Calculated degree of spin polarisation near the Fermi level, maximum atomic spin moment and density of states near the Fermi level for crystals of space group P4/mmm

We ran HSE06 calculations in the unnamed plane-wave code on 10 crystals of space group P4/mmm, and the table shows the resulting degree of spin polarisation near the Fermi level, maximum atomic spin moment and density of states near the Fermi level. The crystal structures used here had been relaxed beforehand with PBEsol. Note on the columns: the mean atomic mass follows from the formula alone and does not depend on the calculations.

| crystal | degree of spin polarisation (%) | mean atomic mass (u) | max. spin moment of an atom (μB) | DOS within 0.2 eV of the Fermi level (states/eV per atom) |
|---|---|---|---|---|
| Sc2AlCo | 4 | 44.0 | 1.678 | 0.3 |
| Sc2GaCo | 6 | 54.6 | 1.693 | 0.3 |
| Sc2InCo | 12 | 65.9 | 1.697 | 0.3 |
| CrPt | 32 | 123.5 | 3.168 | 0.6 |
| MnAl | 52 | 41.0 | 3.494 | 0.5 |
| Mn4Co3Ni | 58 | 56.9 | 3.656 | 0.5 |
| FeNiPd2 | 56 | 81.8 | 3.701 | 0.5 |
| Mn4Co3Pt | 58 | 74.0 | 3.815 | 0.5 |
| Mn4Co3Pd | 62 | 62.9 | 3.880 | 0.5 |
| Gd4BiSbS4 | 1 | 108.8 | 7.026 | 0.4 |

There is a general tendency for the degree of spin polarisation near the Fermi level to be higher in crystals whose density of states near the Fermi level is higher, with some exceptions. One exception to this is CrPt, which has a higher density of states near the Fermi level than Mn4Co3Ni (0.6 states/eV per atom against 0.5 states/eV per atom), yet its degree of spin polarisation near the Fermi level of 32 % is lower than the 58 % of Mn4Co3Ni. Likewise, Gd4BiSbS4 has a higher density of states near the Fermi level than Sc2GaCo, with 0.4 states/eV per atom against 0.3 states/eV per atom, and still its degree of spin polarisation near the Fermi level of 1 % is lower than the 6 % found for Sc2GaCo. The series Mn4Co3Ni 58 %, Mn4Co3Pd 62 %, Mn4Co3Pt 58 % replaces one element by the next heavier one in its group, but the degree of spin polarisation near the Fermi level neither rises nor falls all the way.